The table below lists 9 point defects in crystals that contain tungsten together with their distance to the site's neighbours and change in volume per atom, all of which were calculated with PET-OMAD-S in UPET.

| crystal | crystal structure | defect | mean distance to neighbours (Å) | change in volume (%) |
|---|---|---|---|---|
| Ta3Al2W3 | R32 | 12.5% Si | 2.7970 | -0.48 |
| WMo2 | CdI2 type | 16.7% Cr | 2.6796 | -1.46 |
| WMoSi4 | P2_1/m | Al-doped, cell of 24 atoms | 2.6333 | 0.66 |
| TiWPC | R3m | As-doped, cell of 28 atoms | 2.6237 | 0.88 |
| Ta3WSi2 | C2 | 12.5% As | 2.6220 | 0.50 |
| WMoAsP3 | Cm | 16.7% Se | 2.5697 | 0.23 |
| TaWMo2P4 | Pmm2 | 6.25% B | 2.3792 | -1.29 |
| VWCN | R3m | 14.3% O | 2.3023 | 0.74 |
| TaW2Mo2C5 | P3m1 | 25% Mn | 2.0594 | -2.31 |

The distance to the site's neighbours ranges from 2.0594 Å for TaW2Mo2C5 with 25% Mn up to 2.7970 Å for Ta3Al2W3 with 12.5% Si, so these two crystals mark the smallest and the largest distance to the site's neighbours in the table. No clear trend emerges when the distance to the site's neighbours is set against the change in volume per atom for the crystals listed here. Averaged over the 3 crystals that contain carbon, the distance to the site's neighbours comes to 2.3285 Å. The remaining crystals give a mean of 2.6135 Å.